# Films with (110) faces: ionisation energy and band gap

This table holds ionisation energy and band gap of 9 films with (110) faces. None of it is measured. I calculated everything with SCAN in GPAW 26.7.0. The geometries come from an earlier r2SCAN relaxation.

| crystal | crystal structure | film | ionisation energy (eV) | band gap (eV) |
|---|---|---|---|---|
| BeS(110) | zinc blende | 20.7 Å | 6.75 | 3.3 |
| Li2S(110) | antifluorite | 22.1 Å | 5.71 | 4.0 |
| AlAs(110) | zinc blende | 8.0 Å | 5.64 | 1.5 |
| Al2SbP(110) | – | 9 Å, P at the surface | 5.27 | 1.0 |
| Al2SbAs(110) | – | 9 Å, As at the surface | 5.21 | 1.1 |
| AlSb(110) | – | 9 Å, Sb at the surface | 5.11 | 1.0 |
| GeSnSe2(110) | Cmc2_1 | 12.5 Å | 4.91 | 1.2 |
| GaSb(110) | zinc blende | 11.0 Å | 4.64 | 0.5 |
| SnPbTe2(110) | P4/mmm | 9.6 Å | 4.20 | 0.4 |

Where the ionisation energy is higher, the band gap is mostly larger as well. Al2SbP(110) and GeSnSe2(110) go against this. Al2SbP(110) has the higher ionisation energy (5.27 eV against 4.91 eV), yet its band gap is smaller: 1.0 eV against 1.2 eV.